Calculated lattice parameter a and elastic constant C33 of crystals of space group R3

Using the unnamed code and rVV10, we obtained the lattice parameter a and elastic constant C33 of 13 crystals of space group R3, listed in the table that follows.

| crystal | a (Å) | C33 (GPa) |
|---|---|---|
| Sn3Te5Se | 7.61 | 58.44 |
| GaAsP2Se6 | 6.74 | 27.58 |
| Hf3Te5Se | 6.88 | 38.40 |
| NiIClO8 | 4.98 | 32.72 |
| TiGaCl6 | 6.21 | 28.44 |
| Cr2SiGeSe6 | 6.38 | 37.64 |
| Mo3Te5Se | 6.23 | 36.68 |
| Cr2SiGeTe6 | 6.94 | 32.27 |
| TiCoCl6 | 6.09 | 31.99 |
| Co3IrSi4 | 6.43 | 372.68 |
| Cr2SiGeS6 | 6.05 | 41.39 |
| Zr3Te5Se | 6.89 | 40.42 |
| GaAsP2Te6 | 7.23 | 28.38 |

The elastic constant C33 ranges from 27.58 GPa for GaAsP2Se6 to 372.68 GPa for Co3IrSi4. Comparing the lattice parameter a with the elastic constant C33, no clear trend emerges across these crystals. Cr2SiGeSe6 and Co3IrSi4 have almost the same lattice parameter a (6.38 Å and 6.43 Å) but a clearly different elastic constant C33: 37.64 GPa against 372.68 GPa.